### Calculated density of states near the Fermi level and Fermi velocity of crystals of space group P4/mmm

For 16 crystals of space group P4/mmm, we calculated the density of states near the Fermi level and Fermi velocity with PBEsol, using VASP. The results are collected in the table below. The geometries used throughout were relaxed beforehand with PBE, a different method from the one used for the properties. The mean atomic mass in the table is not a calculated quantity. It follows directly from the chemical formula.

```
crystal	DOS within 0.2 eV of the Fermi level (states/eV per atom)	mean Fermi velocity (×10⁵ m/s)	mean atomic mass (u)
VAl	0.730	3.544	39
MgHgS2	0.228	5.450	72
ZrTiN2	0.424	7.204	42
HgSnTeSe	0.404	6.252	131
ZnFeO2	0.478	3.881	38
HfWSi2	0.623	3.856	105
Al2NiCu	0.235	8.835	44
AlPt	0.348	8.769	111
Zn2NiCu	0.416	6.775	63
InCu	0.367	11.117	89
TaVC2	0.510	5.127	64
NbIr	0.826	6.066	143
CdCo2Si	0.621	3.174	65
Mn2HgPb	0.967	3.224	129
In2CuSn	0.439	8.063	103
MgIn	0.405	12.551	70
```

Looking at the density of states near the Fermi level, the largest value belongs to Mn2HgPb (0.967 states/eV per atom) and the smallest to MgHgS2 (0.228 states/eV per atom). As a rule, though not a strict one, the density of states near the Fermi level decreases as the Fermi velocity increases. In2CuSn and MgHgS2 run against this pattern. In2CuSn has the higher Fermi velocity (8.063 ×10⁵ m/s vs. 5.450 ×10⁵ m/s), and still its density of states near the Fermi level, 0.439 states/eV per atom, is higher than the 0.228 states/eV per atom found for MgHgS2. NbIr and ZnFeO2 form a further exception. At 6.066 ×10⁵ m/s, NbIr has a higher Fermi velocity than ZnFeO2, which reaches 3.881 ×10⁵ m/s. Its density of states near the Fermi level, however, is higher than that of ZnFeO2, with 0.826 states/eV per atom against 0.478 states/eV per atom. The mean density of states near the Fermi level is 0.364 states/eV per atom among the 4 entries that contain copper and 0.547 states/eV per atom among those that do not. Although their Fermi velocity is nearly identical, 3.174 ×10⁵ m/s for CdCo2Si and 3.224 ×10⁵ m/s for Mn2HgPb, the two differ clearly in density of states near the Fermi level, with 0.621 states/eV per atom and 0.967 states/eV per atom.